In the following table, 7 crystals of two elements are compared by their formation energy, bulk modulus and Poisson's ratio. These values come from calculations with SevenNet-l3i5 in SevenNet 0.13.0.

| crystal | structure | formation energy (eV/atom) | bulk modulus (GPa) | Poisson's ratio |
|---|---|---|---|---|
| Li11Co2 | I-43m | 0.1866 | 23 | 0.247 |
| Si5Sn | Cmc2_1 | 0.2365 | 62 | 0.310 |
| Fe5B2 | C2/c | −0.3069 | 189 | 0.309 |
| Pd3Pt | Cu3Au type | −0.0275 | 189 | 0.363 |
| InPt3 | Cu3Au type | −0.3847 | 195 | 0.382 |
| V3Rh5 | Amm2 | −0.3853 | 224 | 0.417 |
| VN | rock salt | −0.9994 | 326 | 0.441 |

- Si5Sn has the highest formation energy in the table (0.2365 eV/atom), while the lowest formation energy belongs to VN (−0.9994 eV/atom).
- As a rough trend, the bulk modulus is lower for crystals whose formation energy is higher.
- An exception is Si5Sn: its formation energy is higher than that of Li11Co2 (0.2365 eV/atom against 0.1866 eV/atom), yet its bulk modulus is higher (62 GPa against 23 GPa).